The table lists the density and mean nearest-neighbour distance of 13 crystals of space group P4mm, calculated with PBE in Quantum ESPRESSO. Unlike the other columns, the mean atomic mass requires no calculation, only the formula. With PBE, volumes are usually a little too large, which makes densities a little too low.

```
crystal     density (g/cm³)  mean nearest-neighbour distance (Å)  mean atomic mass (u)
Ta3NbS10              3.296                               2.3301                    68
ZrGeO3                4.862                               2.0591                    42
LaB5C                 4.965                               1.8090                    29
CaTi2PbO6             5.459                               1.9746                    44
Sr2TiPbO6             5.793                               2.1028                    53
Zn2PbAsP              6.139                               2.6087                    89
BaTi2PbO6             6.311                               2.0203                    54
SrTi2PbO6             6.326                               2.0250                    49
ZnAl3FeNi3            6.541                               2.4827                    47
Cu3Se2                6.757                               2.4629                    70
Zr2HfTaN4            10.651                               2.2384                    75
TiAlIrRu             10.741                               2.6262                    92
Ta4BrN               13.251                               2.4982                   136
```

A larger mean nearest-neighbour distance generally goes with a higher mean atomic mass. An exception is ZnAl3FeNi3. With a larger mean nearest-neighbour distance than BaTi2PbO6 (2.4827 Å and 2.0203 Å), it has the lower mean atomic mass (47 u and 54 u). Down the group, the mean nearest-neighbour distance does not change in one direction: CaTi2PbO6 1.9746 Å, SrTi2PbO6 2.0250 Å, BaTi2PbO6 2.0203 Å.